We calculated the formation energy and mean nearest-neighbour distance of 8 crystals of space group P4/mmm with SCAN, using GPAW 26.7.0, and collected the results in the table below. The mean atomic mass was not a result of the calculations but followed from the chemical formula.

```
crystal    formation energy (eV/atom)  mean atomic mass (u)  mean nearest-neighbour distance (Å)
CsScBr2Cl                      −2.058                    75                               2.8591
Cs2IBr                         −2.004                   118                               3.8201
Cs2HBr                         −1.164                    87                               3.5069
GaAs                            0.269                    72                               2.6923
GaP                             0.451                    50                               2.7531
Cs2BrCl                        −2.197                    95                               3.6279
LaSnPb2                        −0.632                   168                               3.4454
GaSb                            0.208                    96                               3.1771
```

Of the crystals listed, GaP had the highest formation energy (0.451 eV/atom) and Cs2BrCl the lowest (−2.197 eV/atom). In general, a larger mean nearest-neighbour distance went together with a lower formation energy, although not in every case. Against this tendency, the mean nearest-neighbour distance of Cs2HBr (3.5069 Å) exceeded that of CsScBr2Cl (2.8591 Å), while the formation energy of Cs2HBr, at −1.164 eV/atom, was higher than that of CsScBr2Cl, at −2.058 eV/atom.